# Crystals of space group P31m, density, band gap and mean nearest-neighbour distance

We calculated density, band gap and mean nearest-neighbour distance for 10 crystals of space group P31m with PBE, running the unnamed code. The values follow. Unlike the other columns, mean atomic mass is taken from the formula, not calculated.

\begin{tabular}{lrrrr}
\hline
crystal & density (g/cm³) & mean atomic mass (u) & band gap (eV) & mean nearest-neighbour distance (Å) \\
\hline
Mg2ZnSi3N6 & 3.6 & 23.52 & 1.21 & 1.7914 \\
Ga2InB3P3N3 & 4.6 & 35.14 & 0.25 & 1.8008 \\
Na2LiCu3Cl6 & 2.8 & 38.02 & 1.13 & 2.3961 \\
AlGa5P6 & 3.7 & 46.79 & 1.40 & 2.3808 \\
AlB2Sb3P6 & 4.1 & 49.98 & 0.00 & 2.2209 \\
Nb5Mn5Si6 & 6.6 & 56.73 & 0.00 & 2.4759 \\
GaIn5As3P3 & 4.9 & 80.13 & 0.00 & 2.5445 \\
Cd3Hg3TeSe2S3 & 6.2 & 110.06 & 0.00 & 2.6331 \\
Cd3Hg3Te2SeS3 & 6.3 & 114.11 & 0.00 & 2.6482 \\
PtSn2 & 10.2 & 144.17 & 0.00 & 2.7474 \\
\hline
\end{tabular}

Of all entries, PtSn2 has the highest density (10.2 g/cm³) and Na2LiCu3Cl6 the lowest (2.8 g/cm³). Where the mean atomic mass is higher, the density is mostly higher too. An exception is AlGa5P6. Its mean atomic mass, 46.79 u, is higher than that of Ga2InB3P3N3, 35.14 u, but its density, 3.7 g/cm³, is lower than the 4.6 g/cm³ of Ga2InB3P3N3. AlGa5P6 has the heavier atoms but is still the less dense of the two, because they take up more room: 20.9 Å³ per atom against 12.7 Å³ for Ga2InB3P3N3. Cd3Hg3TeSe2S3 and Nb5Mn5Si6 are also an exception: Cd3Hg3TeSe2S3 has the higher mean atomic mass (110.06 u against 56.73 u), yet its density is lower (6.2 g/cm³ against 6.6 g/cm³). Cd3Hg3TeSe2S3 is less dense than Nb5Mn5Si6 despite heavier atoms. Its atoms take up more room, at 29.2 Å³ against 14.4 Å³ per atom, and that accounts for the difference.